This table collects calculated Young's modulus and mean nearest-neighbour distance for 11 elemental crystals, obtained with PBEsol in the unnamed plane-wave code.

| crystal | structure | Young's modulus (GPa) | mean nearest-neighbour distance (Å) |
|---|---|---|---|
| Si | Cmcm | 116.98 | 2.34 |
| Y | P6_3/mmc | 64.91 | 3.50 |
| Hf | P6/mmm | 161.78 | 2.91 |
| Si | I4_1/amd | 133.78 | 2.49 |
| Be | hcp | 331.84 | 2.20 |
| In | hcp | 9.24 | 3.31 |
| C | diamond | 1138.42 | 1.54 |
| Fe | fcc | 479.24 | 2.41 |
| Si | R-3 | 147.05 | 2.36 |
| Si | Ia-3 | 148.64 | 2.34 |
| Na | I4/mmm | 7.54 | 3.61 |

As a tendency, the mean nearest-neighbour distance and the Young's modulus move in opposite directions. An exception appears when Hf is compared with Si (Cmcm). With a mean nearest-neighbour distance of 2.91 Å against 2.34 Å, Hf has the larger mean nearest-neighbour distance, while its Young's modulus (161.78 GPa) is higher than that of Si (Cmcm) (116.98 GPa). The highest Young's modulus in the table belongs to C, at 1138.42 GPa, and the lowest to Na, at 7.54 GPa.